The ionisation energy, electron affinity and band gap of single layers

Here are 7 single layers, each with its ionisation energy, electron affinity and band gap as calculated by PBE+D3(BJ). The calculations were run in CP2K. The crystal structures used here had been relaxed beforehand with a different method, PBE.

```
crystal    ionisation energy (eV)  electron affinity (eV)  band gap (eV)
ZnHgCl4                      7.55                    5.03            2.5
ZnHgBr4                      6.92                    4.82            2.1
Cd2SnBr6                     6.68                    4.00            2.7
Hg2SnBr6                     6.64                    5.01            1.6
ZnHgI4                       6.26                    4.20            2.1
Al2SeS                       5.94                    3.92            2.0
AlInCdSe4                    5.07                    4.71            0.4
```

The largest band gap belongs to Cd2SnBr6 (2.7 eV), while AlInCdSe4 has the smallest (0.4 eV). The band gap and the ionisation energy are broadly linked, in that crystals with a larger band gap mostly show a higher ionisation energy. Compare Cd2SnBr6 and ZnHgCl4: the band gap is larger for Cd2SnBr6 (2.7 eV, against 2.5 eV), while the ionisation energy is lower (6.68 eV, against 7.55 eV).